All 9 crystals of space group P6_3/mmc in the table were calculated in CP2K with LDA, and the elastic constant C12, elastic constant C13 and Young's modulus given are the resulting values.

| crystal | C12 (GPa) | C13 (GPa) | Young's modulus (GPa) |
|---|---|---|---|
| TlBiS2 | 38.61 | 38.1 | 62.4 |
| InTe | 18.47 | 11.2 | 33.9 |
| MoSe2 | 45.22 | 13.5 | 91.8 |
| KHgSb | 38.12 | 8.9 | 41.4 |
| InTlS2 | 43.34 | 40.6 | 71.3 |
| MoS2 | 64.02 | 14.9 | 118.6 |
| YCuO2 | 76.25 | 105.1 | 98.2 |
| InSe | 23.64 | 13.1 | 37.5 |
| MoTe2 | 36.69 | 14.2 | 78.9 |

The elastic constant C12 is highest for YCuO2 and lowest for InTe, at 76.25 GPa and 18.47 GPa respectively. Crystals with a higher elastic constant C12 mostly show a higher Young's modulus as well, with some exceptions. Comparing TlBiS2 and MoTe2 shows an exception. The elastic constant C12 is higher for TlBiS2 (38.61 GPa) than for MoTe2 (36.69 GPa). The Young's modulus, however, is lower for TlBiS2 (62.4 GPa) than for MoTe2 (78.9 GPa).